For 16 crystals of two elements, the band gaps were calculated with PBE0, using the unnamed plane-wave code, and are given below. Before these calculations, all structures had been relaxed with PBEsol. Unlike the other columns, the mean atomic mass followed directly from the chemical formula.

| crystal | structure | band gap (eV) | mean atomic mass (u) |
|---|---|---|---|
| InAs | zinc blende | 1.02 | 95 |
| Lu2O3 | Ia-3 | 6.13 | 80 |
| InS | Pnnm | 2.19 | 73 |
| Sn3N4 | P31c | 2.24 | 59 |
| ZnS | NiAs type | 2.12 | 49 |
| ZnS | R3m | 4.18 | 49 |
| ZnS | P6_3mc | 4.21 | 49 |
| Cu2O | Pn-3m | 2.83 | 48 |
| Y2O3 | P-3m1 | 6.54 | 45 |
| ZnO | rock salt | 3.40 | 41 |
| AlP | zinc blende | 2.96 | 29 |
| TiO2 | Pbcn | 4.97 | 27 |
| MgO | rock salt | 7.24 | 20 |
| MgO | wurtzite | 5.82 | 20 |
| SiO2 | P4_12_12 | 8.14 | 20 |
| SiO2 | P6_222 | 8.17 | 20 |

The band gap ranged from 1.02 eV for InAs to 8.17 eV for SiO2 (P6_222). In most cases, a higher mean atomic mass went with a smaller band gap.

The tendency did not hold for Lu2O3 and Cu2O. Lu2O3 had a mean atomic mass of 80 u and a band gap of 6.13 eV, while Cu2O had 48 u and 2.83 eV, so the higher mean atomic mass came with the larger band gap. In the comparison of ZnS (P6_3mc) with AlP, the tendency was broken as well. The mean atomic mass of ZnS (P6_3mc) was higher than that of AlP (49 u against 29 u), but its band gap was larger (4.21 eV against 2.96 eV). Averaged over the 9 crystals that contain oxygen, the band gap was 5.92 eV. For the rest it was 2.70 eV.